Crystals of space group R-3m that contain nitrogen: volume per atom, transverse speed of sound and elastic constant C33

For 9 crystals of space group R-3m that contain nitrogen, the volume per atom, transverse speed of sound and elastic constant C33 were calculated with MACE-MPA-0 in MACE 0.3.16 and are given in the table.

| crystal | volume per atom (Å³) | transverse speed of sound (km/s) | C33 (GPa) |
|---|---|---|---|
| Ti4AlN5 | 9.389 | 5.4 | 471.9 |
| Sc3AlN4 | 10.748 | 5.9 | 471.6 |
| Sc5Al2N7 | 10.643 | 5.9 | 471.4 |
| Sc5Ga2N7 | 10.941 | 4.9 | 415.4 |
| YSc4N5 | 12.187 | 5.7 | 404.9 |
| AlIn3N4 | 11.837 | 3.6 | 369.0 |
| Hf8BN3O4 | 12.035 | 2.6 | 321.5 |
| Y4InN5 | 14.473 | 4.0 | 305.1 |
| Sc5In2N7 | 11.932 | 4.6 | 303.6 |

Elastic constant C33 and volume per atom tend to move in opposite directions in this table. Compare YSc4N5 with Sc5In2N7: elastic constant C33 404.9 GPa against 303.6 GPa, volume per atom 12.187 Å³ against 11.932 Å³. The elastic constant C33 of YSc4N5 is higher, yet its volume per atom is larger.

The highest elastic constant C33 in the table belongs to Ti4AlN5 (471.9 GPa), the lowest to Sc5In2N7 (303.6 GPa). Averaged over the 3 crystals that contain indium, the elastic constant C33 is 325.9 GPa. For the remaining crystals it is 426.1 GPa. Elastic constant C33 drops steadily down the group: Sc5Al2N7 471.4 GPa, Sc5Ga2N7 415.4 GPa, Sc5In2N7 303.6 GPa.